## Crystals of space group P-3m1: shear modulus and elastic constant C44

The values of shear modulus and elastic constant C44 in this table are calculated, not measured. They come from PET-OMat-S+D3(BJ) runs in UPET for 17 crystals of space group P-3m1.

| crystal | shear modulus (GPa) | C44 (GPa) |
|---|---|---|
| Pt3SnS8 | 40 | 30.93 |
| Mg3P2 | 33 | 37.51 |
| Hf2CN4 | 32 | 16.16 |
| HfTiS4 | 29 | 15.87 |
| Al2S3 | 29 | 12.22 |
| Zr3HfSe8 | 29 | 18.85 |
| ZrHf3Se8 | 29 | 17.66 |
| Mg3As2 | 28 | 31.02 |
| ZrPt3S8 | 25 | 17.85 |
| ZrSn4S10 | 24 | 10.67 |
| Si2SeS3 | 22 | 3.83 |
| In2S3 | 22 | 12.82 |
| TiSn2S6 | 19 | 5.98 |
| Mg3Sb2 | 19 | 20.62 |
| Bi3Te2S | 16 | 23.48 |
| Mg3Bi2 | 15 | 17.64 |
| BaPb2P2 | 10 | 25.28 |

The highest elastic constant C44 here is 37.51 GPa, for Mg3P2. The lowest is 3.83 GPa, for Si2SeS3. These data show no clear trend of elastic constant C44 with shear modulus. Along Mg3P2 37.51 GPa, Mg3As2 31.02 GPa, Mg3Sb2 20.62 GPa, Mg3Bi2 17.64 GPa, only one element changes, each time to the next one down its group. The elastic constant C44 drops with each step.